### Point defects in crystals that contain zirconium: defect formation energy and density of states near the Fermi level

For 8 point defects in crystals that contain zirconium we computed the defect formation energy and density of states near the Fermi level at the PBE level in Quantum ESPRESSO 7.5. The results are given in the following table.

| crystal | crystal structure | defect | defect formation energy (eV) | DOS within 0.4 eV of the Fermi level (states/eV per atom) |
|---|---|---|---|---|
| ZrTi3Si3Ge | Pm | Si vacancy (site 2 of 3), cell of 31 atoms | 2.7 | 0.562 |
| ZrMoSi | Fmmm | Si vacancy, cell of 23 atoms | 3.2 | 0.777 |
| ZrHfCN | R3m | Zr-on-Hf antisite, cell of 28 atoms | 0.1 | 0.241 |
| Zr3HfIn6Au6 | I-42m | Zr interstitial, cell of 33 atoms | 1.1 | 0.583 |
| ZrOs2 | P6_3/mmc | Zr vacancy, cell of 35 atoms | 2.8 | 0.943 |
| Zr2Rh3Mo | R-3m | Rh vacancy, cell of 23 atoms | 2.8 | 1.004 |
| Zr2Hf3N5 | C2/m | Hf-on-Zr antisite, cell of 30 atoms | 0.1 | 0.322 |
| Zr2Hf2CN3 | R-3m | Hf-on-Zr antisite, cell of 32 atoms | 0.0 | 0.290 |

- As a rule of thumb for this table, the higher the density of states near the Fermi level, the higher the defect formation energy, although the trend is not strict.
- One exception is the Rh vacancy in Zr2Rh3Mo compared with the Si vacancy in ZrMoSi: the Rh vacancy in Zr2Rh3Mo has the higher density of states near the Fermi level of the two (1.004 states/eV per atom against 0.777 states/eV per atom), yet its defect formation energy is lower (2.8 eV against 3.2 eV).
- For the density of states near the Fermi level, the range runs from 0.241 states/eV per atom for the Zr-on-Hf antisite in ZrHfCN up to 1.004 states/eV per atom for the Rh vacancy in Zr2Rh3Mo.
- The 3 crystals that contain nitrogen have a mean density of states near the Fermi level of 0.284 states/eV per atom, compared with 0.774 states/eV per atom for the others.

The defects are neutral, and their energies are for atoms exchanged with the pure elements.